The following table covers 10 crystals of space group I-42m that contain selenium. It shows their calculated lattice parameter a and density, obtained with LDA in GPAW. The mean atomic mass follows from the formula alone. No calculation of the crystal is needed for it.

| crystal | a (Å) | mean atomic mass (u) | density (g/cm³) |
|---|---|---|---|
| Zn2AlAgSe4 | 5.6798 | 73 | 5.385 |
| Ga4GeSb2Se | 5.8776 | 84 | 5.509 |
| ZnCu2SiSe4 | 5.4422 | 67 | 5.528 |
| In4GeSb2Se | 6.2569 | 107 | 5.774 |
| ZnCu2GeSe4 | 5.4982 | 73 | 5.812 |
| Cu3AsSe4 | 5.4834 | 73 | 5.912 |
| Cu2ZnSnSe4 | 5.5958 | 78 | 5.944 |
| Cu2HgSnSe4 | 5.7542 | 95 | 6.755 |
| AlAgHg2Se4 | 5.9478 | 106 | 6.907 |
| Au2HgSiSe4 | 5.8589 | 117 | 7.985 |

For the lattice parameter a, the two ends of the range are In4GeSb2Se and ZnCu2SiSe4. In4GeSb2Se sits at the top with 6.2569 Å, and ZnCu2SiSe4 sits at the bottom with 5.4422 Å. For most crystals here, the lattice parameter a and the mean atomic mass change in the same direction. A larger lattice parameter a usually comes with a higher mean atomic mass. The tendency does not hold everywhere. Take AlAgHg2Se4 and Au2HgSiSe4. The lattice parameter a of AlAgHg2Se4 is 5.9478 Å and that of Au2HgSiSe4 is 5.8589 Å, so AlAgHg2Se4 has the larger lattice parameter a. Even so, the mean atomic mass of AlAgHg2Se4 is lower than that of Au2HgSiSe4, 106 u compared with 117 u. Averaged over the 5 crystals that contain copper, the lattice parameter a is 5.5548 Å. Averaged over all other crystals, it is 5.9242 Å.